# Density of states near the Fermi level, formation energy, volume per atom and density, computed for crystals of space group Pmmm

Below you'll find the density of states near the Fermi level, formation energy, volume per atom and density of 9 crystals of space group Pmmm. Everything was calculated in VASP at the SCAN level.

| crystal | DOS within 0.2 eV of the Fermi level (states/eV per atom) | formation energy (eV/atom) | volume per atom (Å³) | density (g/cm³) |
|---|---|---|---|---|
| VWSi2 | 0.6 | −0.0570 | 13.4 | 9.0 |
| TiVSi2 | 0.6 | −0.4102 | 13.7 | 4.7 |
| Ru3W | 0.9 | 0.0774 | 14.0 | 14.4 |
| TiTaSi2 | 0.5 | −0.3747 | 15.0 | 7.9 |
| HfVSi2 | 0.6 | −0.3098 | 15.0 | 7.9 |
| TiNbSi2 | 0.5 | −0.4455 | 15.1 | 5.4 |
| Pd2Pt2SiGe | 0.3 | −0.6700 | 15.6 | 12.5 |
| HfTiSi2 | 0.5 | −0.4720 | 15.9 | 7.4 |
| Pd2Pt2GeSn | 0.3 | −0.4891 | 17.5 | 12.6 |

Ru3W has the highest density here, 14.4 g/cm³. At the other end is TiVSi2, with 4.7 g/cm³. Sorting by density doesn't put volume per atom in any recognisable order here. So the density in g/cm³ is 1.6605 times the mean atomic mass in u, divided by the volume per atom in Å³.